Calculated values of the density of states near the Fermi level, volume per atom and formation energy follow for 11 crystals of two elements. The method is PBE+D3, and the program is GPAW. Unlike the other columns, the mean atomic mass is fixed by the chemical formula.

\begin{tabular}{lrrrr}
\hline
crystal & DOS within 0.2 eV of the Fermi level (states/eV per atom) & volume per atom (Å³) & formation energy (eV/atom) & mean atomic mass (u) \\
\hline
BaHg (CsCl type) & 0.7 & 35.7 & -0.50 & 169.0 \\
InS (rock salt) & 0.5 & 22.3 & -0.50 & 73.4 \\
AuSn (NiAs type) & 0.3 & 22.9 & -0.14 & 157.8 \\
NaIn2 (I4/mmm) & 0.3 & 25.8 & -0.17 & 84.2 \\
LiHg (CsCl type) & 0.3 & 17.7 & -0.41 & 103.8 \\
CdAg (CsCl type) & 0.3 & 18.9 & -0.15 & 110.1 \\
Li2H (CdI2 type) & 0.2 & 10.9 & -0.27 & 5.0 \\
Na2H (CdI2 type) & 0.2 & 20.3 & -0.06 & 15.7 \\
Ag2H (CdI2 type) & 0.1 & 12.3 & 0.19 & 72.2 \\
SiS2 (P6\_3/mmc) & 0.1 & 18.2 & -0.20 & 30.7 \\
ZnS (rock salt) & 0.1 & 16.1 & -0.62 & 48.7 \\
\hline
\end{tabular}

Highest value of volume per atom: BaHg, 35.7 Å³. Lowest value: Li2H, 10.9 Å³. In most cases, a crystal whose density of states near the Fermi level is higher also has a larger volume per atom.

LiHg and Na2H run against this tendency. LiHg has the higher density of states near the Fermi level, 0.3 states/eV per atom against 0.2 states/eV per atom, but its volume per atom, 17.7 Å³, is smaller than the 20.3 Å³ of Na2H. Another counterexample: the density of states near the Fermi level is higher for Li2H (0.2 states/eV per atom) than for SiS2 (0.1 states/eV per atom), whereas the volume per atom is smaller for Li2H (10.9 Å³) than for SiS2 (18.2 Å³). Averaged over the 3 crystals that contain hydrogen, the volume per atom is 14.5 Å³. Averaged over the others, it is 22.2 Å³.